### Calculated bulk modulus and Young's modulus for crystals that contain copper

For 15 crystals that contain copper we calculated the bulk modulus and Young's modulus with PET-OMat-S, using UPET 0.3.1, and the results are collected in the table below. Unlike the other columns, the mean atomic mass comes straight from the chemical formula and was not calculated.

\begin{tabular}{lrrrr}
\hline
crystal & structure & bulk modulus (GPa) & Young's modulus (GPa) & mean atomic mass (u) \\
\hline
CuRu3 & P-6m2 & 237 & 313 & 91.7 \\
CoNi5CuPt & I2\_12\_12\_1 & 195 & 216 & 76.4 \\
CoNi2Cu & R3m & 187 & 215 & 60.0 \\
CoNi2Cu2Pt & P3m1 & 185 & 205 & 83.1 \\
Cu3Ir & Cu3Au type & 181 & 142 & 95.7 \\
Ti2AlCu & Pmmm & 114 & 139 & 46.6 \\
AlNiCu & Pmmm & 114 & 128 & 49.7 \\
In2Ni3Cu3Sb2 & Pmm2 & 101 & 86 & 84.0 \\
MgCuO2 & Pmc2\_1 & 123 & 81 & 30.0 \\
CoNiCuAgSn4 & Pm & 85 & 77 & 95.5 \\
Cd3CoCu3Ag & P4mm & 92 & 72 & 86.8 \\
AlCuTeS & I2\_12\_12\_1 & 60 & 72 & 62.5 \\
Cu3AgP4Se4 & Pm & 63 & 60 & 61.5 \\
MgTiCu2O4 & P-6m2 & 135 & 60 & 32.9 \\
Cu2AgSn & Heusler & 98 & 49 & 88.4 \\
\hline
\end{tabular}

Across the table, the Young's modulus ranges from 49 GPa for Cu2AgSn to 313 GPa for CuRu3. There is a general tendency for the bulk modulus to be higher where the Young's modulus is higher. A counterexample is In2Ni3Cu3Sb2, whose Young's modulus (86 GPa) is higher than that of MgTiCu2O4 (60 GPa) but whose bulk modulus (101 GPa) is lower than the value for MgTiCu2O4 (135 GPa). For the 4 crystals that contain silver, the mean Young's modulus comes to 64 GPa, and for the rest it comes to 151 GPa.